Table of density of states near the Fermi level, bulk modulus and maximum zone-centre phonon frequency without LO shift for crystals of space group P3m1

The table lists the density of states near the Fermi level, bulk modulus and maximum zone-centre phonon frequency without LO shift of 20 crystals of space group P3m1, calculated with PBEsol in the unnamed plane-wave code.

\begin{tabular}{lrrr}
\hline
crystal & DOS within 0.2 eV of the Fermi level (states/eV per atom) & bulk modulus (GPa) & max. phonon at Γ, no LO shift (cm⁻¹) \\
\hline
NbMo2CN2 & 0.32 & 358 & 697.39 \\
Nb2V2CN3 & 0.52 & 324 & 679.11 \\
ZrMo2CN2 & 0.49 & 308 & 659.76 \\
HfTa2CN2 & 0.36 & 321 & 651.58 \\
HfCuN2 & 0.87 & 204 & 650.03 \\
ZrWC & 0.58 & 231 & 630.53 \\
Ti3VAl2N2 & 0.54 & 171 & 627.85 \\
Zr2HfCN2 & 0.28 & 262 & 607.90 \\
HfWN & 0.30 & 263 & 577.10 \\
ZrWN & 0.31 & 247 & 560.72 \\
ZrHfTiN3 & 0.34 & 276 & 558.78 \\
Ge2Pb3C & 0.25 & 49 & 446.24 \\
Al2RhIr & 0.70 & 177 & 378.14 \\
Al6CoNiCu2 & 0.23 & 132 & 376.86 \\
MnFeNi & 1.28 & 282 & 342.54 \\
CuPdSnSb & 0.36 & 106 & 224.79 \\
In2Cu3Ag & 0.32 & 97 & 215.87 \\
InAuPd2Sn & 0.39 & 128 & 213.85 \\
In3NiCu & 0.22 & 97 & 213.03 \\
In2AuPd2 & 0.39 & 124 & 208.02 \\
\hline
\end{tabular}

The bulk modulus and the maximum zone-centre phonon frequency without LO shift tend to rise together: a higher bulk modulus usually comes with a higher maximum zone-centre phonon frequency without LO shift. MnFeNi does not follow this tendency: its bulk modulus is higher than that of Ti3VAl2N2 (282 GPa compared with 171 GPa), yet its maximum zone-centre phonon frequency without LO shift is lower (342.54 cm⁻¹ compared with 627.85 cm⁻¹). The mean bulk modulus is 273 GPa for the 10 crystals that contain nitrogen and 142 GPa for all others. Among these crystals, the bulk modulus is highest for NbMo2CN2, at 358 GPa, and lowest for Ge2Pb3C, at 49 GPa.